Using GPAW with PBEsol, the mean nearest-neighbour distance, formation energy and density were calculated for 12 crystals of space group P3m1 that contain tin. The table shows the results. Only the formula is needed for the mean atomic mass, so it does not depend on the calculations.

```json
[
  {"crystal": "Ni4Au5Sn3", "mean nearest-neighbour distance (Å)": 2.63, "mean atomic mass (u)": 131.3, "formation energy (eV/atom)": -0.02, "density (g/cm³)": 13.55},
  {"crystal": "GeSn5", "mean nearest-neighbour distance (Å)": 2.73, "mean atomic mass (u)": 111.0, "formation energy (eV/atom)": 0.03, "density (g/cm³)": 5.65},
  {"crystal": "Ag5Pd4Sn3", "mean nearest-neighbour distance (Å)": 2.75, "mean atomic mass (u)": 110.1, "formation energy (eV/atom)": -0.24, "density (g/cm³)": 10.76},
  {"crystal": "TaSn2B", "mean nearest-neighbour distance (Å)": 2.42, "mean atomic mass (u)": 107.3, "formation energy (eV/atom)": 0.48, "density (g/cm³)": 8.79},
  {"crystal": "Ge2Sn9C", "mean nearest-neighbour distance (Å)": 2.61, "mean atomic mass (u)": 102.1, "formation energy (eV/atom)": 0.42, "density (g/cm³)": 5.72},
  {"crystal": "Sn2C", "mean nearest-neighbour distance (Å)": 2.31, "mean atomic mass (u)": 83.1, "formation energy (eV/atom)": 0.60, "density (g/cm³)": 6.83},
  {"crystal": "Ge7Sn", "mean nearest-neighbour distance (Å)": 2.48, "mean atomic mass (u)": 78.4, "formation energy (eV/atom)": 0.04, "density (g/cm³)": 5.35},
  {"crystal": "Si3Ge9Sn4", "mean nearest-neighbour distance (Å)": 2.49, "mean atomic mass (u)": 75.8, "formation energy (eV/atom)": 0.09, "density (g/cm³)": 5.02},
  {"crystal": "Ge3Sn5C4", "mean nearest-neighbour distance (Å)": 2.13, "mean atomic mass (u)": 71.6, "formation energy (eV/atom)": 0.59, "density (g/cm³)": 6.32},
  {"crystal": "Si7Sn5", "mean nearest-neighbour distance (Å)": 2.48, "mean atomic mass (u)": 65.8, "formation energy (eV/atom)": 0.15, "density (g/cm³)": 4.27},
  {"crystal": "GeSn2C5", "mean nearest-neighbour distance (Å)": 1.83, "mean atomic mass (u)": 46.3, "formation energy (eV/atom)": 1.19, "density (g/cm³)": 6.12},
  {"crystal": "HfSi5SnC5", "mean nearest-neighbour distance (Å)": 1.97, "mean atomic mass (u)": 41.5, "formation energy (eV/atom)": 0.13, "density (g/cm³)": 5.32}
]
```

On the whole, the mean nearest-neighbour distance is smaller where the formation energy is higher. The tendency does not hold for TaSn2B and HfSi5SnC5: TaSn2B has the higher formation energy, 0.48 eV/atom against 0.13 eV/atom, but a larger mean nearest-neighbour distance, 2.42 Å against 1.97 Å. A second exception involves Ge2Sn9C and Ge7Sn. Ge2Sn9C has the higher formation energy (0.42 eV/atom against 0.04 eV/atom), yet its mean nearest-neighbour distance of 2.61 Å is larger than the 2.48 Å found for Ge7Sn.